### Table of minimum optical phonon frequency, Poisson's ratio and elastic constant C12 for crystals of space group P4/mmm

Here we give the minimum optical phonon frequency, Poisson's ratio and elastic constant C12 of 9 crystals of space group P4/mmm. The values come from MACE-MPA-0 calculations in MACE.

```
crystal    min. optical phonon at Γ (cm⁻¹)  Poisson's ratio  C12 (GPa)
TiAl                                   227             0.26         46
LuMgNO                                 168             0.19         49
Mn2ZnFeC                               137             0.26         67
YPbPO                                 -186             0.32         86
SrCaTa2O6                             -117             0.35        103
SrCu3O4                                 86             0.31        107
Ba2TaRuO6                               87             0.30        108
V13Ni3                                  47             0.37        163
NbCo2Ir                                120             0.30        226
```

The minimum optical phonon frequency is highest for TiAl (227 cm⁻¹) and lowest for YPbPO (-186 cm⁻¹). As a rule, the minimum optical phonon frequency is lower where the Poisson's ratio is higher. The rule does not always hold. Among the departures from this tendency is V13Ni3. Its Poisson's ratio of 0.37 exceeds the 0.32 of YPbPO, whereas its minimum optical phonon frequency (47 cm⁻¹) is higher than the -186 cm⁻¹ found for YPbPO. Split the table in two. The 5 crystals that contain oxygen have a mean minimum optical phonon frequency of 8 cm⁻¹. The remaining ones average 133 cm⁻¹. Read negative entries as imaginary frequencies. Where one appears, the structure is not stable in this form.